Films with (110) faces: work function and surface energy

We ran PBE calculations in VASP on 15 films with (110) faces, and what you see in the table are the resulting work function and surface energy.

| crystal | crystal structure | film | work function (eV) | surface energy (J/m²) |
|---|---|---|---|---|
| HfN(110) | rock salt | 6.4 Å | 3.521 | 2.7 |
| NaBi(110) | P4/mmm | 7.3 Å | 3.781 | 0.4 |
| MgIn(110) | P4/mmm | 14.0 Å | 3.914 | 0.6 |
| LuInCu2(110) | Heusler | 7.0 Å | 3.926 | 1.2 |
| Li2PtSb(110) | F-43m | 9.0 Å | 4.005 | 0.6 |
| LiPd2Sn(110) | Heusler | 6.7 Å | 4.074 | 0.9 |
| CuSn4(110) | Ccce | 11.3 Å | 4.136 | 0.4 |
| LiPd2Sb(110) | Heusler | 11.3 Å | 4.212 | 0.7 |
| Ru(110) | fcc | 8.1 Å | 4.285 | 2.8 |
| WSiGe(110) | I4mm | 11.6 Å | 4.343 | 1.9 |
| ZnCuSn(110) | Fmmm | 4.5 Å | 4.503 | 0.6 |
| VNiSi(110) | half-Heusler | 9.7 Å | 4.666 | 1.9 |
| CoGe(110) | CsCl type | 4.1 Å | 4.736 | 0.8 |
| Ta(110) | bcc | 11.7 Å | 4.737 | 2.3 |
| PtF4(110) | Fdd2 | 10.1 Å | 8.317 | 0.6 |

So two crystals can match in work function and still differ in surface energy: LiPd2Sb(110) and Ru(110) have 4.212 eV and 4.285 eV, but 0.7 J/m² and 2.8 J/m². Knowing the work function of a crystal in this table doesn't really tell you much about its surface energy.